Crystals that contain thallium: band gaps

This table covers band gaps for 10 crystals that contain thallium. The numbers come from calculations. They were run in VASP 6.6.1 with LDA. The geometries were not relaxed in this step. They had been relaxed with PBE before. The atomic mass column needs no calculation. The formula fixes it.

```
crystal     structure  band gap (eV)  mean atomic mass (u)
Ba4TlCdSn2       R-3m            0.0                 137.9
TiTl2AgF6       Fm-3m            0.0                  67.8
TlCuO            Cmme            0.0                  94.6
TlAgTe           Pnma            0.5                 146.6
ScTlS2       P6_3/mmc            0.8                  78.4
TlGeI3         P2_1/m            1.8                 131.5
TlPbI3           Cmcm            2.0                 158.5
TlI         rock salt            2.0                 165.6
Tl2SnF6         P-3m1            4.2                  71.3
CsTlSnF6         P3m1            4.8                  63.3
```

Sort the crystals by mean atomic mass. The band gap then shows no clear order.